**Calculated mean nearest-neighbour distance and Young's modulus for crystals of space group Imma**

For 8 crystals of space group Imma we computed the mean nearest-neighbour distance and Young's modulus with EAM in LAMMPS 22 Jul 2025, and the results are collected in the table.

```
crystal	mean nearest-neighbour distance (Å)	Young's modulus (GPa)
TiAlCu	2.655	81
TaCoCu	2.538	176
TaW	2.765	275
FeNi2Pt	2.539	162
AlCuAg	2.668	75
NiPd	2.635	134
ZrTaW	2.887	208
ZrAlAg	2.823	95
```

The mean nearest-neighbour distance spans the range from 2.538 Å for TaCoCu to 2.887 Å for ZrTaW. Taken side by side, the mean nearest-neighbour distance and the Young's modulus of these crystals scatter without a clear pattern.